# Results for crystals that contain manganese: net spin moments per atom

This table contains net spin moments per atom of 10 crystals that contain manganese. The values come from r2SCAN calculations run in VASP 6.6.1. Relaxation of the structures had been done separately with PBE+U. Unlike the other columns, the mean atomic mass does not come from the calculations but from the formula.

| crystal | structure | mean atomic mass (u) | net moment per atom (μB) |
|---|---|---|---|
| Sr6Nb2MnO12 | C2/m | 45.64 | 0.24 |
| CaMn4O7 | C2/c | 30.99 | 1.33 |
| Cs2Mn4Zn2O7 | P4_2/mnm | 48.55 | 0.00 |
| RbNa2MnF5 | P4/mbm | 31.26 | 0.56 |
| SrMnSnO4 | P2_12_12_1 | 46.47 | 0.00 |
| MnSb2O4 | P4_2/mbc | 51.78 | 0.00 |
| MgMn3Ge2O8 | C2/m | 33.03 | 0.00 |
| Sc2Mn3O8 | Cmce | 29.44 | 0.85 |
| Rb2MnCoF6 | P4/mmm | 39.88 | 0.20 |
| Mg2MnOsO6 | P2_1/c | 38.98 | 0.00 |

Where the net spin moment per atom is larger, the mean atomic mass is usually lower. The tendency does not hold for Sr6Nb2MnO12 compared with MgMn3Ge2O8. With net spin moment per atom values of 0.24 μB and 0.00 μB, their mean atomic masses are 45.64 u and 33.03 u, so the mean atomic mass of Sr6Nb2MnO12 is higher. Calculations of this type leave open whether these crystals can all be made. Some of them have so far existed only on paper.